Listed here are band gap and Poisson's ratio for 16 crystals of two elements. They were obtained from calculations with VASP at the HSE06 level.

```
crystal	band gap (eV)	Poisson's ratio
SnO2 (I-42d)	4.1	0.294
Ag2Se (Pn-3m)	2.4	0.484
SiSn (P6_3mc)	1.0	0.225
Y2O3 (P-3m1)	5.8	0.352
MgTe (wurtzite)	3.3	0.342
GaN (wurtzite)	3.2	0.250
CdSe (wurtzite)	1.6	0.356
CdS (zinc blende)	2.1	0.360
AlN (wurtzite)	5.6	0.244
CdS (wurtzite)	2.2	0.359
Ta2O5 (C2/m)	4.7	0.336
Au2Se (Pn-3m)	2.7	0.461
SiO2 (I-42d)	7.6	0.061
MgSe (zinc blende)	3.6	0.341
SiGe (P6_3mc)	1.2	0.199
ZnS (wurtzite)	3.4	0.299
```

Ag2Se has the highest Poisson's ratio in this set (0.484). The lowest value is that of SiO2 (0.061). Sorting the crystals by Poisson's ratio gives no systematic ordering of the band gap.